For 10 crystals of three elements, the minimum direct gaps come from calculations with PBEsol in ABINIT 10.8.3. The table collects them. Relaxation of the structures was done earlier, with PBE. The mean atomic mass is not a result of the calculations. It follows from the formula.

| crystal | structure | minimum direct gap (eV) | mean atomic mass (u) |
|---|---|---|---|
| AlB3N4 | P3m1 | 4.8 | 14 |
| LiCoO2 | R-3m | 0.9 | 24 |
| Al3GaO6 | Cm | 3.8 | 25 |
| Na2MoO4 | spinel | 4.3 | 29 |
| ScGa3N4 | P-6m2 | 0.8 | 39 |
| HfSiO4 | Cmmm | 1.8 | 45 |
| GaCuS2 | I-42d | 0.6 | 49 |
| NaYSe2 | R-3m | 2.7 | 67 |
| Cd2SeS | P3m1 | 0.5 | 84 |
| Pb4SeS3 | Cmmm | 0.3 | 125 |

The minimum direct gap is largest for AlB3N4 (4.8 eV) and smallest for Pb4SeS3 (0.3 eV). Crystals with a larger minimum direct gap mostly have a lower mean atomic mass. An exception to the trend: NaYSe2 has a larger minimum direct gap than ScGa3N4 (2.7 eV against 0.8 eV), but a higher mean atomic mass (67 u against 39 u). The 3 crystals that contain sulfur have a mean minimum direct gap of 0.5 eV. The others have a mean of 2.7 eV.